Density and formation energy for a set of crystals that contain gold

Listed here are 15 crystals that contain gold together with their density and formation energy, each calculated with PBE in VASP. It is known that volumes from PBE tend to be somewhat too large, which makes the densities somewhat too low.

```
crystal	density (g/cm³)	formation energy (eV/atom)
AgAu3 (Cu3Au type)	16.3	-0.050
InAu3 (Pmmn)	15.5	-0.122
AuPd3Pt (Pmmn)	14.9	-0.036
Au6Si2B (P-62m)	13.4	0.255
Au3PtSn2Bi2 (P3m1)	12.2	-0.186
InCuAu (Imma)	11.5	-0.059
AuPbOF (P4/nmm)	11.2	-0.791
Ag5AuSn2 (Pmm2)	10.4	-0.044
Au4GePbP4 (Amm2)	9.5	-0.094
InAu2Sn2Sb (P-4m2)	9.2	-0.107
Cu9AuSn2 (P3m1)	9.2	0.236
CoAuSi2 (Pmn2_1)	9.1	-0.129
NaAgAuAs (Amm2)	8.1	-0.204
Cu3AuO8 (Amm2)	5.8	-0.024
CsAu2Br3 (Cmcm)	5.8	-0.666
```

Within this set, the density shows no evident dependence on the formation energy. Au6Si2B shows the highest formation energy, 0.255 eV/atom, whereas AuPbOF shows the lowest, −0.791 eV/atom.